The table lists the density, mean nearest-neighbour distance and formation energy of 12 crystals that contain zinc, calculated with PET-OMat-S+D3(BJ) in UPET. The mean atomic mass requires no calculation beyond the formula.

```
crystal      structure  density (g/cm³)  mean nearest-neighbour distance (Å)  mean atomic mass (u)  formation energy (eV/atom)
ZnHgS2            P3m1             6.09                                 2.38                    83                      −0.497
Zn4Te2SeS           Pm             5.30                                 2.44                    78                      −0.523
Zn2SeS          P6_3mc             4.77                                 2.36                    60                      −0.752
Zn2BeHgTe4       I-42m             6.30                                 2.60                   106                      −0.265
Zn3CdS4           P3m1             4.36                                 2.35                    55                      −0.804
Zn4CdSe5         I-4m2             5.37                                 2.47                    77                      −0.628
ZnSb              Pbca             6.48                                 2.64                    94                       0.027
ScZnCuSe3           Cm             4.86                                 2.43                    68                      −0.805
Zn2CdTe3          P3m1             5.72                                 2.66                   104                      −0.360
MgZn3Sn2Se6       P31m             4.69                                 2.54                    78                      −0.530
Cu2ZnSnS4          I-4             4.67                                 2.31                    55                      −0.528
ZnSiAs2          I-42d             4.72                                 2.39                    61                      −0.142
```

A larger mean nearest-neighbour distance mostly goes with a higher mean atomic mass in this table. Zn4CdSe5 runs against this: its mean nearest-neighbour distance is larger than that of ZnHgS2 (2.47 Å against 2.38 Å), yet its mean atomic mass is lower (77 u against 83 u). The mean nearest-neighbour distance of ZnHgS2 and of ZnSiAs2 is almost equal, 2.38 Å against 2.39 Å. The mean atomic mass is not: 83 u against 61 u.